# Crystals that contain nitrogen: effective electron mass, effective hole mass and minimum direct gap

Below you'll find effective electron mass, effective hole mass and minimum direct gap of 14 crystals that contain nitrogen, as calculated with PBE in CP2K. For the structures themselves, a prior relaxation with PBEsol was used. The column for mean atomic mass doesn't depend on the calculations at all, only on the formula.

\begin{tabular}{lrrrr}
\hline
crystal & electron mass (mₑ) & hole mass (mₑ) & mean atomic mass (u) & minimum direct gap (eV) \\
\hline
ZrTiN2O (Cm) & 1.2 & 0.9 & 37 & 1.5 \\
ZrSi4GeN8 (Pm) & 0.7 & 1.3 & 28 & 2.7 \\
Si4GePbN8 (Pm) & 0.5 & 1.6 & 36 & 1.9 \\
Sc3Ga2N5 (R-3m) & 0.5 & 0.6 & 34 & 1.6 \\
Sc2Ga2InN5 (R-3m) & 0.4 & 0.7 & 41 & 2.2 \\
Zr2HfSi2GeN8 (Cm) & 0.4 & 1.0 & 43 & 0.9 \\
Y2ScInN4 (R-3m) & 0.4 & 0.6 & 49 & 1.5 \\
Sc2InB2N5 (R-3m) & 0.4 & 0.6 & 30 & 1.1 \\
Hf2SiN4 (Imma) & 0.4 & 0.6 & 63 & 1.4 \\
Sc2Al3InN6 (P31m) & 0.3 & 3.5 & 31 & 3.0 \\
NaGeNO (Pca2\_1) & 0.3 & 2.9 & 31 & 3.1 \\
Y2ScGaN4 (R-3m) & 0.3 & 0.6 & 44 & 1.4 \\
Sc2GaN3 (I4/mmm) & 0.2 & 0.4 & 34 & 0.5 \\
ScGaN2 (R3m) & 0.2 & 0.8 & 36 & 2.3 \\
\hline
\end{tabular}

Crystals with a larger minimum direct gap mostly have a larger effective hole mass as well, though not in every case. Against the tendency, Sc3Ga2N5 and Zr2HfSi2GeN8 stand the other way round in effective hole mass: Sc3Ga2N5 has the larger minimum direct gap (1.6 eV vs. 0.9 eV), but an effective hole mass of 0.6 mₑ, which is smaller than 1.0 mₑ. NaGeNO has the largest minimum direct gap here (3.1 eV), and Sc2GaN3 the smallest (0.5 eV).